### Crystals of three elements: mean nearest-neighbour distance, band gap, elastic constant C12 and elastic constant C44

Calculated with vdW-DF-cx in SIESTA, the mean nearest-neighbour distance, band gap, elastic constant C12 and elastic constant C44 of 8 crystals of three elements are collected in the table below.

| crystal | mean nearest-neighbour distance (Å) | band gap (eV) | C12 (GPa) | C44 (GPa) |
|---|---|---|---|---|
| CsSnI3 (cubic perovskite) | 3.3670 | 0.302 | 4 | 4.68 |
| KPbCl3 (cubic perovskite) | 3.0183 | 1.880 | 9 | 2.89 |
| KHgCl3 (cubic perovskite) | 2.8169 | 0.000 | 26 | 7.79 |
| MgSc3C (Pm-3m) | 2.4816 | 0.000 | 65 | 64.48 |
| Sc3CdC (Pm-3m) | 2.4458 | 0.000 | 77 | 68.97 |
| ScCuSe2 (R-3m) | 2.3863 | 0.922 | 27 | 0.94 |
| InB3N4 (P-43m) | 1.7141 | 3.390 | 180 | 164.21 |
| Cu2CN2 (I4/mmm) | 1.6006 | 0.342 | 133 | 9.15 |

The highest elastic constant C44 in the table belongs to InB3N4 (164.21 GPa), the lowest to ScCuSe2 (0.94 GPa). The elastic constant C12 and the elastic constant C44 tend to rise together: crystals with a higher elastic constant C12 mostly show a higher elastic constant C44. With an elastic constant C12 of 27 GPa, ScCuSe2 exceeds CsSnI3 (4 GPa) in this respect, yet the elastic constant C44 of ScCuSe2, 0.94 GPa, is lower than that of CsSnI3, 4.68 GPa.